## A data brief on crystals of four elements: volume per atom and density

Listed here are 13 crystals of four elements together with their volume per atom and density. The values come from rev-vdW-DF2 calculations run in VASP 6.6.1.

```
crystal,structure,volume per atom (Å³),density (g/cm³)
CaFeCO2,P4/mmm,10.982,4.2
Ga2B4P3N3,P3m1,12.139,3.6
VPb3PO8,R3m,14.124,7.5
Nb4Ge3Pb4C5,P3m1,19.814,7.7
PtWSnS6,P3m1,19.927,6.4
VW2MoSe8,P2/m,20.326,7.8
TiMoSe3S,P3m1,20.403,5.6
HfWTeS3,P3m1,21.061,7.7
ScGe2BiS5,P3m1,21.880,4.7
TiSn3SeS7,P3m1,22.589,4.3
NbReTe3S,P3m1,23.835,8.1
Si2Sb2TeS5,P1,24.933,3.9
AlGa3In2Sb6,P3m1,31.593,5.2
```

Knowing the volume per atom of a crystal here says little about its density. The relation used here is simple: density is the mean atomic mass, in u, divided by the volume per atom, in Å³, times 1.6605 for g/cm³. A similar volume per atom does not mean a similar density. For VW2MoSe8 and TiMoSe3S, the volume per atom is 20.326 Å³ and 20.403 Å³, while the density is 7.8 g/cm³ and 5.6 g/cm³.